### Table of mean nearest-neighbour distance, density of states near the Fermi level and formation energy for crystals of space group R-3m

The table lists 16 crystals of space group R-3m. For each one it gives the mean nearest-neighbour distance, density of states near the Fermi level and formation energy. All values were calculated with PBEsol in the unnamed plane-wave code.

| crystal | mean nearest-neighbour distance (Å) | DOS within 0.2 eV of the Fermi level (states/eV per atom) | formation energy (eV/atom) |
|---|---|---|---|
| HfTiN2 | 2.17 | 0.387 | −1.874 |
| Co2Ni2Pd | 2.45 | 1.224 | 0.090 |
| Ni4Pd | 2.45 | 1.629 | 0.072 |
| NiPdSi4 | 2.36 | 0.338 | −0.346 |
| Pd4Mo | 2.72 | 1.185 | −0.047 |
| Ac4CuHgGe2 | 3.26 | 0.903 | −0.455 |
| Hf4WC5 | 2.26 | 0.203 | −0.807 |
| AlCoAg2 | 2.73 | 0.708 | 0.215 |
| FeCuSe2 | 2.50 | 0.699 | −0.060 |
| Ti2Ta2VC5 | 2.15 | 0.337 | −0.762 |
| MgSn2P2 | 2.68 | 0.271 | −0.260 |
| CuIr | 2.61 | 1.111 | 0.113 |
| In2Co3Te2 | 2.54 | 0.947 | 0.027 |
| PtW | 2.77 | 0.849 | −0.071 |
| LiDy4Cd2Fe | 2.98 | 4.030 | −0.078 |
| TiNbC2 | 2.18 | 0.311 | −0.812 |

Of all crystals in the table, AlCoAg2 has the highest formation energy (0.215 eV/atom). HfTiN2 has the lowest formation energy (−1.874 eV/atom). Compare the formation energy and density of states near the Fermi level columns. Mostly, where the formation energy is higher, the density of states near the Fermi level is higher too. Not all crystals follow it. AlCoAg2 has a higher formation energy than LiDy4Cd2Fe, 0.215 eV/atom versus −0.078 eV/atom. Its density of states near the Fermi level, however, is lower: 0.708 states/eV per atom versus 4.030 states/eV per atom. 3 crystals in the table contain titanium. Their mean formation energy is −1.149 eV/atom. For the others, the mean is −0.124 eV/atom.